Substitution energy and density of states near the Fermi level in a set of vanadium-doped crystals

Calculations with PBEsol, performed in the unnamed code, provide the substitution energy and density of states near the Fermi level of the 14 vanadium-doped crystals tabulated below.

```
crystal   crystal structure                                                             defect  substitution energy (eV)  DOS within 0.4 eV of the Fermi level (states/eV per atom)
ZrTiTe2N                  –                                   V-doped, sheet, cell of 35 atoms                     1.496                                                      0.462
Ti                      hcp                                          V-doped, cell of 36 atoms                     0.543                                                      1.241
TiTaC2                 Pmmn                                          V-doped, cell of 32 atoms                     1.170                                                      0.310
NbMoN2                P-6m2                                          V-doped, cell of 36 atoms                    -1.756                                                      0.396
TiTa4Mo5             P4/mmm                                          V-doped, cell of 40 atoms                    -0.022                                                      0.879
ScTe              NiAs type  V-doped, +1% biaxial strain in the (0001) plane, cell of 36 atoms                     2.323                                                      0.754
MnNi3            Cu3Au type                                          V-doped, cell of 32 atoms                    -0.821                                                      1.050
Ti2NbN3              I4/mmm                                          V-doped, cell of 30 atoms                    -0.005                                                      0.440
TiAl2              I4_1/amd                                          V-doped, cell of 24 atoms                     0.799                                                      0.502
WSi4C5                  R3m                                          V-doped, cell of 40 atoms                    -0.874                                                      0.230
MoN                  P6_3mc                                          V-doped, cell of 32 atoms                    -1.238                                                      0.426
WMoN2                 P-3m1                                          V-doped, cell of 36 atoms                    -1.810                                                      0.457
MnCrAs               P4/nmm                                          V-doped, cell of 24 atoms                    -0.467                                                      0.929
WMo                    C2/m                                          V-doped, cell of 24 atoms                    -0.452                                                      0.551
```

The density of states near the Fermi level ranges from 0.230 states/eV per atom for V-doped WSi4C5 to 1.241 states/eV per atom for V-doped Ti. No clear relation between density of states near the Fermi level and substitution energy can be seen in this table. Separating out the 5 crystals that contain nitrogen gives a mean density of states near the Fermi level of 0.436 states/eV per atom for this subset and 0.716 states/eV per atom for the others. The defect energies are given for neutral defects, with atoms exchanged with the pure elements.